Volume per atom, formation energy and density for a set of crystals that contain tin

For 7 crystals that contain tin, the volume per atom, formation energy and density were calculated with SevenNet-0 using SevenNet. The values are given below. The mean atomic mass in the table is not a result of the calculations but follows directly from the formula.

| crystal | mean atomic mass (u) | volume per atom (Å³) | formation energy (eV/atom) | density (g/cm³) |
|---|---|---|---|---|
| MgSnP2 (R3m) | 51.2 | 25.736 | -0.2724 | 3.31 |
| MnCoSn (P6_3/mmc) | 77.5 | 14.729 | -0.0054 | 8.74 |
| Si2Ge3Sn3 (P3m1) | 78.8 | 27.342 | 0.0853 | 4.78 |
| HfSnPb2O6 (Amm2) | 80.8 | 14.384 | -2.0226 | 9.32 |
| ScCdSn (P-62m) | 92.0 | 23.536 | -0.3861 | 6.49 |
| InSn (CsCl type) | 116.8 | 27.443 | 0.0238 | 7.07 |
| ErAuSn (half-Heusler) | 161.0 | 25.165 | -0.8600 | 10.62 |

Where a crystal has a higher formation energy than another, its volume per atom is in most cases larger as well. An exception is found for MnCoSn and ErAuSn: MnCoSn has the higher formation energy of the two (-0.0054 eV/atom against -0.8600 eV/atom), yet its volume per atom is smaller (14.729 Å³ against 25.165 Å³). The highest formation energy in the table is found for Si2Ge3Sn3 (0.0853 eV/atom), and the lowest formation energy for HfSnPb2O6 (-2.0226 eV/atom).